Calculated band gap, minimum optical phonon frequency, formation energy and density of crystals of space group Cm

This table contains 9 crystals of space group Cm together with their band gap, minimum optical phonon frequency, formation energy and density, each calculated with PBE as implemented in the unnamed code.

| crystal | band gap (eV) | min. optical phonon at Γ (cm⁻¹) | formation energy (eV/atom) | density (g/cm³) |
|---|---|---|---|---|
| AlIn2BN4 | 0.7 | −422.42 | −0.11 | 5.6 |
| SiSn | 0.0 | 28.84 | 0.18 | 4.4 |
| SiGe11 | 0.0 | 56.01 | 0.01 | 4.9 |
| SiGeSn | 0.0 | 59.76 | 0.08 | 4.6 |
| SiGe | 0.5 | 60.88 | 0.02 | 3.8 |
| Al5Sb2As2P | 1.0 | 60.96 | −0.36 | 3.7 |
| Ga3As2P | 0.6 | 65.38 | −0.37 | 4.8 |
| AlGaInN3 | 1.0 | 87.51 | −0.48 | 5.5 |
| ScAlIn2N4 | 1.1 | 103.49 | −0.62 | 5.2 |

For most pairs of crystals in the table, the one with the higher formation energy has the smaller band gap. One deviation concerns AlIn2BN4 and Ga3As2P: with −0.11 eV/atom against −0.37 eV/atom, AlIn2BN4 has the higher formation energy, yet its band gap, 0.7 eV, is larger than the 0.6 eV of Ga3As2P. The 4 crystals that contain silicon have a mean band gap of 0.1 eV, compared with 0.9 eV for the others.

Frequencies are reported such that imaginary values carry a negative sign. Any negative entry therefore implies that the corresponding structure is unstable as given.